The table below lists density of states near the Fermi level, surface energy and work function for 11 films with (100) faces that contain iridium. All values were calculated with PBEsol in VASP.

| crystal | crystal structure | film | DOS within 0.2 eV of the Fermi level (states/eV per atom) | surface energy (J/m²) | work function (eV) |
|---|---|---|---|---|---|
| AgIrGe2(100) | Pmn2_1 | 5.5 Å | 0.50 | 1.1 | 4.355 |
| PtIrGe2(100) | Pmn2_1 | 3.7 Å | 0.71 | 1.3 | 4.834 |
| VIr3(100) | I4/mmm | 7.6 Å | 0.97 | 3.4 | 5.087 |
| LaIrSi3(100) | I4mm | 8.5 Å | 0.48 | 1.4 | 4.112 |
| Cu5Ir(100) | C2/m | 18.8 Å | 0.55 | 1.7 | 5.075 |
| IrRu(100) | C2/m | 13.2 Å | 1.06 | 2.8 | 5.377 |
| GaNiIrBi(100) | Pmn2_1 | 5.9 Å | 0.67 | 1.2 | 4.568 |
| NbIrSi(100) | Pnma | 9.6 Å | 0.50 | 3.4 | 4.868 |
| NiPd2IrGe2(100) | P4/nmm | 7.4 Å | 0.53 | 1.6 | 4.803 |
| AgIrSi2(100) | Pmn2_1 | 5.4 Å | 0.40 | 1.5 | 4.461 |
| Ni2Ir3(100) | C2/m | 7.5 Å | 1.59 | 3.0 | 5.466 |

The density of states near the Fermi level ranges from 0.40 states/eV per atom for AgIrSi2(100) to 1.59 states/eV per atom for Ni2Ir3(100). The work function and the density of states near the Fermi level broadly rise together: where the work function is larger, the density of states near the Fermi level is mostly higher. NbIrSi(100) and GaNiIrBi(100) go against this trend: NbIrSi(100) has the larger work function of the two (4.868 eV against 4.568 eV), yet its density of states near the Fermi level is lower (0.50 states/eV per atom against 0.67 states/eV per atom).